Table of longitudinal speed of sound and transverse speed of sound for crystals that contain antimony

Calculated values of longitudinal speed of sound and transverse speed of sound are given for 15 crystals that contain antimony. All calculations were carried out in UPET at the PET-OMat-S level.

\begin{tabular}{lrrr}
\hline
crystal & structure & longitudinal speed of sound (km/s) & transverse speed of sound (km/s) \\
\hline
In5Sb3As2 & I-4m2 & 3.6 & 1.95 \\
GaIn4Sb2As3 & Cm & 3.8 & 2.11 \\
AlGa2InSb4 & Pmm2 & 3.8 & 2.18 \\
AlGa5Sb6 & P31m & 4.0 & 2.33 \\
AlIn4Sb2P3 & R3m & 4.1 & 2.24 \\
Al3InSb3As & R3m & 4.4 & 2.46 \\
AlIn3SbN3 & Pm & 4.5 & 2.38 \\
AlGaSbAs & R3m & 4.6 & 2.62 \\
AlNi2Sb & Pmm2 & 4.6 & 2.03 \\
Al2GaSbAs2 & P3m1 & 4.8 & 2.78 \\
Al3GaSbAs3 & Ima2 & 5.1 & 2.96 \\
Co2SbP & P-6m2 & 5.3 & 2.53 \\
Al3SbAsP & P3m1 & 5.6 & 3.16 \\
B8BiSb3As4 & I-4m2 & 6.1 & 3.81 \\
Sr2GaSbO6 & Fm-3m & 6.6 & 3.78 \\
\hline
\end{tabular}

For most crystals in the table, a higher longitudinal speed of sound is accompanied by a higher transverse speed of sound. One deviation is found for AlNi2Sb and AlGa5Sb6. The longitudinal speed of sound is 4.6 km/s for AlNi2Sb and 4.0 km/s for AlGa5Sb6, while the transverse speed of sound is 2.03 km/s and 2.33 km/s, so the transverse speed of sound of AlNi2Sb is lower despite its higher longitudinal speed of sound. The average longitudinal speed of sound differs between the 6 crystals that contain indium (4.0 km/s) and the rest of the table (5.2 km/s). The highest longitudinal speed of sound in the table is found for Sr2GaSbO6 (6.6 km/s), the lowest for In5Sb3As2 (3.6 km/s).